Using PBEsol in CP2K 2026.2, we calculated the ionisation energy, minimum direct gap and electron affinity of 6 films that contain oxygen, and the results are listed below. For the record, LDA was used to relax the crystal structures before these values were calculated.

\begin{tabular}{lrrrrr}
\hline
crystal & crystal structure & film & ionisation energy (eV) & minimum direct gap (eV) & electron affinity (eV) \\
\hline
HfO2(010) & P2\_1/c & 5.1 Å & 3.755 & 2.072 & 1.7 \\
MgO(001) & rock salt & 6.2 Å & 5.190 & 3.753 & 1.4 \\
Cu3AgO2(110) & Cmce & 8.7 Å & 5.605 & 0.253 & 5.4 \\
InGaZnO4(11-20) & R3m & 4.9 Å & 5.762 & 1.194 & 4.6 \\
ZrO2(100) & P4\_2/nmc & 7.1 Å & 5.855 & 3.476 & 2.4 \\
LiNbO3(11-20) & R3c & 10.1 Å & 7.167 & 3.117 & 4.0 \\
\hline
\end{tabular}

The largest electron affinity in the table belongs to Cu3AgO2(110) (5.4 eV). The smallest electron affinity belongs to MgO(001) (1.4 eV). A larger minimum direct gap mostly comes with a smaller electron affinity in this table, though not in every case. Exceptions exist. For ZrO2(100), the minimum direct gap is 3.476 eV and the electron affinity 2.4 eV, for HfO2(010) they are 2.072 eV and 1.7 eV, so the minimum direct gap of ZrO2(100) is larger while its electron affinity is larger.